## Calculated volumes per atom of crystals that contain zirconium

For 11 crystals that contain zirconium we calculated the volumes per atom with PBE, using VASP, and collected the results in the table below. The mean atomic mass is included for reference. It follows from the formula and involves no calculation of the crystal.

```
crystal     structure  volume per atom (Å³)  mean atomic mass (u)
Zr3HfS8          P2/m                 26.43                  59.1
ZrSn2S3        I4/mmm                 25.94                  70.8
Zr3W3Pb         Pm-3m                 24.16                 147.5
ZrHf2     cubic Laves                 23.22                 149.4
Zr7Ge           P-6m2                 22.56                  88.9
Zr3PdSe4        P-6m2                 20.39                  87.0
Zr2P3           P-3m1                 19.35                  55.1
La2ZrO4         P-3m1                 18.21                  61.9
ZrSi7             R3m                 16.17                  36.0
Zr2OF2         P4/mbm                 15.47                  47.3
ZrTiN          P4/mmm                 14.39                  51.0
```

As a rule, the volume per atom is larger where the mean atomic mass is higher. This is a tendency, not a strict law. Zr7Ge and Zr3HfS8 go against this tendency. Zr7Ge has the higher mean atomic mass of the two (88.9 u against 59.1 u), yet its volume per atom (22.56 Å³) is smaller than that of Zr3HfS8 (26.43 Å³). Of the crystals listed, Zr3HfS8 has the largest volume per atom (26.43 Å³) and ZrTiN the smallest (14.39 Å³).